The distance to the site's neighbours and density of states near the Fermi level shown below were computed for 7 point defects in crystals that contain selenium using GFN1-xTB in tblite.

```
crystal,crystal structure,defect,mean distance to neighbours (Å),DOS within 0.4 eV of the Fermi level (states/eV per atom)
PtSe2,CdI2 type,"Sn-doped, +2.4% biaxial strain in the (0001) plane, cell of 27 atoms",2.7564,0.36
TiSe2,–,"14.3% Sb, sheet",2.6539,0.86
NbMoSe4,–,"25% Ga, sheet",2.5951,0.58
TaMo3Se3S5,Pm,10% Cl,2.5887,0.19
NbSeS,–,"14.3% Ta, sheet",2.5301,0.92
TaW3SeS7,P3m1,4.76% P,2.5135,0.30
NbSe2,–,"12.5% As, sheet",2.4402,0.85
```

The density of states near the Fermi level does not follow the distance to the site's neighbours in any recognizable way across these crystals. The 3 crystals that contain niobium have a mean distance to the site's neighbours of 2.5218 Å, compared with 2.6281 Å for the rest. The distance to the site's neighbours ranges from 2.4402 Å for NbSe2 with 12.5% As to 2.7564 Å for Sn-doped PtSe2. With distances to the site's neighbours of 2.5951 Å and 2.5887 Å, NbMoSe4 with 25% Ga and TaMo3Se3S5 with 10% Cl are almost alike in this respect, but their densities of states near the Fermi level, 0.58 states/eV per atom and 0.19 states/eV per atom, are clearly apart.